**Calculated band gap on the k-point mesh and maximum atomic spin moment of crystals that contain nickel**

The 10 crystals that contain nickel in the table were treated with r2SCAN in VASP 6.6.1, and their band gap on the k-point mesh and maximum atomic spin moment are given as calculated. Structural relaxation preceded these calculations and used PBE+U. A gap below 0.1 eV counts as zero. The mean atomic mass requires no calculation, since the formula alone fixes it.

| crystal | mean atomic mass (u) | gap on the k-point mesh (eV) | max. spin moment of an atom (μB) |
|---|---|---|---|
| Na2MnNiF6 (R-3) | 27 | 2.7 | 4.58 |
| CaV2NiO7 (Pmmn) | 28 | 0.0 | 1.74 |
| Ca2NiMoO6 (Fm-3m) | 33 | 2.1 | 1.67 |
| NiCu2F6 (P4_2/mnm) | 33 | 0.0 | 1.73 |
| Sr2NbNiO6 (Fm-3m) | 42 | 0.0 | 1.08 |
| Cs2KNi2F9 (P6_3/mmc) | 42 | 1.1 | 2.17 |
| Sr3NiBiO6 (C2/c) | 57 | 0.0 | 1.06 |
| Ba3NiRuO7 (I4mm) | 57 | 0.0 | 1.56 |
| Ba3NiRhO6 (R-3c) | 61 | 0.0 | 1.56 |
| VTl2NiO4 (Imma) | 73 | 0.0 | 1.57 |

Ordered by mean atomic mass, the crystals fall roughly into the reverse order of maximum atomic spin moment. VTl2NiO4 is an exception: its mean atomic mass is higher than that of Sr2NbNiO6 (73 u against 42 u), yet its maximum atomic spin moment is larger (1.57 μB against 1.08 μB). The maximum atomic spin moment ranges from 1.06 μB for Sr3NiBiO6 to 4.58 μB for Na2MnNiF6.